## Calculated ionisation energy, mean nearest-neighbour distance and band gap across films that contain sulfur

This table covers 7 films that contain sulfur. Its columns show the ionisation energy, mean nearest-neighbour distance and band gap. Each value is the result of a calculation with PBE, done in VASP.

| crystal | crystal structure | film | ionisation energy (eV) | mean nearest-neighbour distance (Å) | band gap (eV) |
|---|---|---|---|---|---|
| CdHg4S5(100) | I-4m2 | 6.4 Å | 5.598 | 2.527 | 0.90 |
| ZrHfS4(100) | I-4m2 | 10.1 Å | 6.131 | 2.440 | 1.01 |
| MgZn4S5(11-20) | R3m | 7.8 Å | 6.207 | 2.307 | 2.69 |
| Zn5TeSeS3(100) | Imm2 | 8.0 Å | 5.187 | 2.359 | 1.41 |
| Pb5SeS4(100) | C2/m | 18.5 Å | 4.569 | 2.853 | 0.69 |
| NaYS2(11-20) | R-3m | 6.0 Å | 4.554 | 2.690 | 1.69 |
| HfSnS4(110) | I4_1/a | 4.4 Å | 5.949 | 2.389 | 1.27 |

The mean nearest-neighbour distance ranges from 2.307 Å for MgZn4S5(11-20) up to 2.853 Å for Pb5SeS4(100). As a rule, the mean nearest-neighbour distance goes down as the ionisation energy goes up. It is a tendency, not a law. Not every crystal fits. ZrHfS4(100) has a higher ionisation energy than Zn5TeSeS3(100), 6.131 eV against 5.187 eV. Yet its mean nearest-neighbour distance is larger, 2.440 Å against 2.359 Å.